### Computed maximum gap near the Fermi level and substitution energy of point defects in crystals that contain tellurium

The table lists maximum gap near the Fermi level and substitution energy for 11 point defects in crystals that contain tellurium. I calculated all values with r2SCAN in the unnamed plane-wave code.

<table>
<tr><th>crystal</th><th>crystal structure</th><th>defect</th><th>max. gap near the Fermi level (eV)</th><th>substitution energy (eV)</th></tr>
<tr><td>ZnBeTe2</td><td>I-42d</td><td>B-doped, cell of 32 atoms</td><td>1.25</td><td>3.75</td></tr>
<tr><td>AlAgTe2</td><td>I-42d</td><td>Pb-doped, cell of 32 atoms</td><td>1.21</td><td>1.82</td></tr>
<tr><td>Ga2TeSe2</td><td>I4_1md</td><td>P-doped, cell of 30 atoms</td><td>1.79</td><td>1.79</td></tr>
<tr><td>MgZnCd2TeS3</td><td>Pm</td><td>Tl-doped, cell of 32 atoms</td><td>0.63</td><td>1.63</td></tr>
<tr><td>Cd5Hg2Te6Se</td><td>Imm2</td><td>P-doped, cell of 28 atoms</td><td>0.56</td><td>1.53</td></tr>
<tr><td>NbAu3Te4</td><td>P-43m</td><td>Pb-doped, cell of 32 atoms</td><td>0.76</td><td>1.50</td></tr>
<tr><td>In3AgP2Te2</td><td>P-4m2</td><td>Si-doped, cell of 32 atoms</td><td>0.39</td><td>1.31</td></tr>
<tr><td>CdTe</td><td>P3_121</td><td>Hg-doped, cell of 24 atoms</td><td>0.41</td><td>0.74</td></tr>
<tr><td>Ag2SiTe3</td><td>Cmc2_1</td><td>Pb-doped, cell of 36 atoms</td><td>0.37</td><td>0.51</td></tr>
<tr><td>MgCu2GeTe4</td><td>I-42m</td><td>Ag-doped, cell of 40 atoms</td><td>0.37</td><td>0.09</td></tr>
<tr><td>ZnAg2GeTe4</td><td>I-4</td><td>Si-doped, cell of 32 atoms</td><td>0.53</td><td>-0.09</td></tr>
</table>

The maximum gap near the Fermi level and the substitution energy tend to rise together in this table. Compare Si-doped ZnAg2GeTe4 and Si-doped In3AgP2Te2. The maximum gap near the Fermi level of Si-doped ZnAg2GeTe4 is larger (0.53 eV against 0.39 eV), but its substitution energy, -0.09 eV, is lower than that of Si-doped In3AgP2Te2, 1.31 eV. The substitution energy ranges from -0.09 eV for Si-doped ZnAg2GeTe4 to 3.75 eV for B-doped ZnBeTe2.